Results for films with (010) faces: surface energy, work function and mean nearest-neighbour distance

Below are 10 films with (010) faces with their surface energy, work function and mean nearest-neighbour distance. All values were calculated with PBEsol using the unnamed code.

\begin{tabular}{lrrrrr}
\hline
crystal & crystal structure & film & surface energy (J/m²) & work function (eV) & mean nearest-neighbour distance (Å) \\
\hline
Ti2SiC(010) & Pmc2\_1 & 14.1 Å & 2.38 & 4.3 & 2.18 \\
FeCoNi(010) & Imm2 & 8.8 Å & 2.82 & 4.8 & 2.43 \\
AlCu3(010) & P2\_1/m & 8.1 Å & 1.74 & 4.5 & 2.45 \\
NiCu2(010) & Immm & 10.6 Å & 2.18 & 4.9 & 2.46 \\
NiSb2(010) & Pnnm & 12.5 Å & 0.97 & 4.6 & 2.49 \\
TaNbAsP(010) & Imm2 & 10.2 Å & 2.79 & 4.7 & 2.51 \\
AgMo(010) & P2\_1/m & 12.3 Å & 2.09 & 4.6 & 2.54 \\
W4Mo(010) & Fmmm & 8.9 Å & 3.50 & 4.9 & 2.66 \\
InAu3BiSb(010) & P2\_1/m & 4.1 Å & 0.51 & 4.4 & 2.73 \\
Sr2LiGe3(010) & Pnnm & 5.9 Å & 0.44 & 2.5 & 2.78 \\
\hline
\end{tabular}

In most cases, the crystals with a higher surface energy also show a larger work function. Ti2SiC(010) and NiSb2(010) go against the trend. With 2.38 J/m² against 0.97 J/m², Ti2SiC(010) has the higher surface energy, yet its work function of 4.3 eV is smaller than the 4.6 eV of NiSb2(010). A further case is TaNbAsP(010) compared with NiCu2(010). With 2.79 J/m² against 2.18 J/m², the surface energy of TaNbAsP(010) is higher, yet its work function is smaller: 4.7 eV for TaNbAsP(010) and 4.9 eV for NiCu2(010).